# Table of mean nearest-neighbour distance and work function for films that contain tin

For 15 films that contain tin, I calculated the mean nearest-neighbour distance and work function with PBEsol in the unnamed code, and the results are in the table below.

| crystal | crystal structure | film | mean nearest-neighbour distance (Å) | work function (eV) |
|---|---|---|---|---|
| SnPb3(0001) | P6_3/mmc | 14.1 Å | 3.2824 | 3.78 |
| Ni3Sn(100) | Pmmn | 10.5 Å | 2.5215 | 4.85 |
| Si3Ge3Sn2C2(11-20) | R3m | 7.5 Å | 2.1404 | 4.46 |
| SiGe3SnPb2C(010) | Amm2 | 20.7 Å | 2.3532 | 4.41 |
| Si2GeSnC2(100) | I-4m2 | 6.9 Å | 2.0075 | 4.61 |
| CuSn(10-10) | – | 11 Å, Sn at the surface | 2.5605 | 4.39 |
| HfSn2(0001) | P6_222 | 10.1 Å | 2.9292 | 4.04 |
| ZnSn2Bi3(001) | – | 10 Å, Zn at the surface | 2.9956 | 4.05 |
| AlCu3Sn2(10-10) | – | 11 Å, Al at the surface | 2.5210 | 4.31 |
| InIrSn(110) | – | 9 Å, Sn at the surface | 2.6932 | 4.53 |
| SiSn2Pb(11-20) | R3m | 4.5 Å | 2.7620 | 4.30 |
| Zr2AuIrSn2(11-20) | R3m | 6.8 Å | 2.6854 | 4.31 |
| FeSn(10-11) | – | 8 Å, Sn at the surface | 2.5377 | 4.52 |
| BeSnSb2(110) | I-42d | 19.2 Å | 2.5226 | 4.50 |
| Co2SiSn3(101) | – | 8 Å, Si at the surface | 2.4530 | 4.62 |

- Looking at work function, Ni3Sn(100) comes out highest at 4.85 eV and SnPb3(0001) lowest at 3.78 eV.
- On the whole, the mean nearest-neighbour distance falls as the work function rises in this table.
- InIrSn(110) doesn't follow this. Its work function is larger than that of AlCu3Sn2(10-10) (4.53 eV against 4.31 eV), yet its mean nearest-neighbour distance, 2.6932 Å, is larger than the 2.5210 Å of AlCu3Sn2(10-10).